What follows is a table of 16 crystals that contain selenium together with their Young's modulus, bulk modulus, band gap and volume per atom, each value calculated with PBEsol in the unnamed plane-wave code.

\begin{tabular}{lrrrr}
\hline
crystal & Young's modulus (GPa) & bulk modulus (GPa) & band gap (eV) & volume per atom (Å³) \\
\hline
Zn2In2Se3S (P4/mmm) & 88.5 & 73.2 & 0.00 & 20.688 \\
Cu2HgSnTeSeS2 (Cm) & 57.4 & 63.9 & 0.00 & 23.647 \\
PtSe (P4\_2/mmc) & 65.3 & 120.0 & 0.00 & 21.297 \\
HfSe2 (P2\_1/c) & 86.5 & 57.5 & 0.38 & 22.341 \\
K4Se3S3 (P1) & 25.1 & 17.1 & 0.85 & 28.150 \\
MgGeSe3 (R-3) & 57.5 & 61.3 & 0.00 & 22.232 \\
CaSn3Se2S2 (P4/mmm) & 77.5 & 58.1 & 0.00 & 24.831 \\
Sn3PbSe3S (P4/mmm) & 78.1 & 58.1 & 0.00 & 26.160 \\
ZnCdSe2 (R3m) & 54.5 & 56.7 & 0.63 & 25.148 \\
MgZnSe2 (R3m) & 53.2 & 54.8 & 1.57 & 24.204 \\
MgCr4CdSe8 (F-43m) & 67.5 & 74.3 & 0.43 & 21.525 \\
Cd5Te4Se (I4/mmm) & 62.2 & 57.6 & 0.00 & 26.111 \\
Pb2TeSe (R-3m) & 71.5 & 49.0 & 0.41 & 30.790 \\
In2SeS (Pmn2\_1) & 48.6 & 32.0 & 0.60 & 24.445 \\
NiSe (NiAs type) & 84.4 & 138.4 & 0.00 & 14.710 \\
In2Se2S (P1) & 32.4 & 22.9 & 1.09 & 27.418 \\
\hline
\end{tabular}

Across the table, crystals with a higher Young's modulus mostly have a smaller band gap, although the link is not strict. A counterexample appears with Pb2TeSe and Cu2HgSnTeSeS2: with 71.5 GPa against 57.4 GPa, Pb2TeSe has the higher Young's modulus, and still its band gap is larger, at 0.41 eV compared with 0.00 eV. Another case that does not follow the tendency involves HfSe2 and PtSe. The Young's modulus of HfSe2 is higher (86.5 GPa against 65.3 GPa), but its band gap of 0.38 eV is larger than that of PtSe, which is 0.00 eV. Among all entries, Zn2In2Se3S shows the highest Young's modulus and K4Se3S3 the lowest Young's modulus, with values of 88.5 GPa and 25.1 GPa respectively.